The table lists the elastic constant C44, shear modulus, elastic constant C11 and Poisson's ratio of 13 crystals of space group Pm-3m. All values were calculated with PBEsol in GPAW 26.7.0.

<table>
<tr><th>crystal</th><th>C44 (GPa)</th><th>shear modulus (GPa)</th><th>C11 (GPa)</th><th>Poisson's ratio</th></tr>
<tr><td>AlCo3C</td><td>96.97</td><td>126.46</td><td>506</td><td>0.2889</td></tr>
<tr><td>Ca3GeSe4</td><td>23.96</td><td>33.82</td><td>129</td><td>0.2452</td></tr>
<tr><td>Mg3ZnSe4</td><td>41.01</td><td>42.75</td><td>130</td><td>0.2429</td></tr>
<tr><td>Mg3CuO4</td><td>118.98</td><td>109.71</td><td>305</td><td>0.2417</td></tr>
<tr><td>Ca3SbCl3</td><td>15.96</td><td>22.61</td><td>85</td><td>0.2373</td></tr>
<tr><td>Ca3ZnO4</td><td>75.78</td><td>79.62</td><td>239</td><td>0.2371</td></tr>
<tr><td>Ca3PCl3</td><td>21.16</td><td>28.88</td><td>104</td><td>0.2308</td></tr>
<tr><td>Ba3GeO</td><td>24.66</td><td>27.54</td><td>85</td><td>0.2307</td></tr>
<tr><td>Ca3AsCl3</td><td>19.82</td><td>27.16</td><td>99</td><td>0.2306</td></tr>
<tr><td>Ba3PbO</td><td>27.62</td><td>27.09</td><td>75</td><td>0.2211</td></tr>
<tr><td>SrB6</td><td>72.46</td><td>112.00</td><td>428</td><td>0.2049</td></tr>
<tr><td>Y3InN</td><td>68.03</td><td>70.92</td><td>196</td><td>0.2010</td></tr>
<tr><td>Hf3TaC4</td><td>189.72</td><td>212.36</td><td>613</td><td>0.1958</td></tr>
</table>

Crystals with a higher elastic constant C44 mostly have a higher shear modulus as well. Ba3PbO and Ca3PCl3 break the pattern. The elastic constant C44 is 27.62 GPa for Ba3PbO and 21.16 GPa for Ca3PCl3. The shear modulus is 27.09 GPa for Ba3PbO and 28.88 GPa for Ca3PCl3, so that of Ba3PbO is lower. In the series Ca3PCl3 21.16 GPa, Ca3AsCl3 19.82 GPa, Ca3SbCl3 15.96 GPa, one element moves down its group. The elastic constant C44 decreases with each step. A mean elastic constant C44 of 18.98 GPa holds for the 3 crystals that contain chlorine. The other crystals have a mean elastic constant C44 of 73.92 GPa.